Results for films that contain indium: electron affinity, ionisation energy and minimum direct gap

This entry records electron affinity, ionisation energy and minimum direct gap of 8 films that contain indium. The values were calculated with HSE06+D3(BJ), using VASP. Relaxation of the structures had been done with PBEsol, ahead of the calculations listed here.

| crystal | crystal structure | film | electron affinity (eV) | ionisation energy (eV) | minimum direct gap (eV) |
|---|---|---|---|---|---|
| GaInAsP(11-20) | P3m1 | 8.1 Å | 3.48 | 5.59 | 2.2 |
| InSb(10-10) | wurtzite | 15.9 Å | 3.83 | 4.86 | 1.0 |
| In3Sb2P(010) | Imm2 | 13.4 Å | 3.89 | 4.94 | 1.0 |
| In2B2SbP3(11-20) | – | 7 Å, Sb at the surface | 4.05 | 5.03 | 1.1 |
| GaInSb2(100) | Pmn2_1 | 6.7 Å | 4.18 | 5.27 | 1.5 |
| AlGa2InSb4(11-20) | P3m1 | 6.6 Å | 4.30 | 5.33 | 1.0 |
| In2S3(0001) | R-3c | 8.8 Å | 4.76 | 7.50 | 2.8 |
| In2O3(0001) | P3_121 | 9.8 Å | 6.18 | 7.96 | 1.8 |

In ionisation energy, the table spanned 4.86 eV (InSb(10-10)) to 7.96 eV (In2O3(0001)). In most pairs of crystals, the one with the higher ionisation energy also had the larger minimum direct gap. AlGa2InSb4(11-20) and In2B2SbP3(11-20) did not fit the tendency. AlGa2InSb4(11-20) had the higher ionisation energy, 5.33 eV against 5.03 eV, and still the smaller minimum direct gap, 1.0 eV against 1.1 eV. Of the crystals listed, 5 contain antimony. Their mean ionisation energy was 5.09 eV, that of the others 7.02 eV.